## Results: band gap and volume per atom of crystals that contain zirconium

All 10 crystals that contain zirconium in the table were calculated in tblite with GFN1-xTB, and the band gap and volume per atom given are the resulting values.

| crystal | structure | band gap (eV) | volume per atom (Å³) |
|---|---|---|---|
| ZrSi2N4 | spinel | 1.607 | 10.281 |
| ZrW2S6 | P3m1 | 0.000 | 18.257 |
| ZrS2 | P4_2/nmc | 0.670 | 20.958 |
| Zr2AuSe4 | spinel | 0.000 | 24.196 |
| Zr3HfSe8 | P1 | 0.566 | 23.709 |
| ZrSi2N4 | I-42d | 1.213 | 11.330 |
| ZrHfTi2Se8 | C222 | 0.000 | 24.036 |
| ZrHfTi2Se8 | Pmm2 | 0.000 | 24.089 |
| Zr2HfNbS8 | C222 | 0.000 | 22.282 |
| Zr4Se5S3 | P1 | 0.578 | 22.234 |

Broadly speaking, crystals whose band gap is larger mostly have a smaller volume per atom. One exception is Zr3HfSe8 against ZrW2S6: Zr3HfSe8 has the larger band gap (0.566 eV against 0.000 eV), yet its volume per atom is larger, at 23.709 Å³ compared with 18.257 Å³.

Bear in mind that such calculations cannot tell us whether each of these crystals can be made, and some exist only on paper.